On the minimum direct gap and electronic permittivity of crystals of two elements

Using VASP 6.6.1 with LDA, the minimum direct gap and electronic permittivity were computed for 8 crystals of two elements. The table below summarises the results. The structures used here had previously been relaxed with r2SCAN. The column of mean atomic mass followed from the formula alone and was not part of the calculated results.

| crystal | structure | minimum direct gap (eV) | electronic relative permittivity | mean atomic mass (u) |
|---|---|---|---|---|
| SnO2 | Pbcn | 1.355 | 4.517 | 50.2 |
| ZnS | zinc blende | 1.921 | 6.160 | 48.7 |
| ZnS | P6_3mc | 1.951 | 6.118 | 48.7 |
| MgH2 | Pa-3 | 3.045 | 4.885 | 8.8 |
| MgH2 | Pnma | 3.200 | 6.048 | 8.8 |
| MgH2 | Pbcn | 3.449 | 4.314 | 8.8 |
| MgH2 | rutile | 4.285 | 4.209 | 8.8 |
| Si3N4 | P6_3/m | 4.365 | 4.262 | 20.0 |

No crystal in the table exceeded ZnS (zinc blende) in electronic permittivity (6.160), and none fell below MgH2 (rutile) (4.209). On the whole, where the electronic permittivity was higher, the minimum direct gap was smaller. This tendency did not hold for ZnS (P6_3mc) and SnO2. Although ZnS (P6_3mc) had the higher electronic permittivity (6.118 against 4.517), its minimum direct gap of 1.951 eV was larger than the 1.355 eV of SnO2. The minimum direct gap of ZnS (P6_3mc) was 1.951 eV and that of MgH2 (Pnma) was 3.200 eV, a clear difference, while their electronic permittivity was nearly equal at 6.118 and 6.048.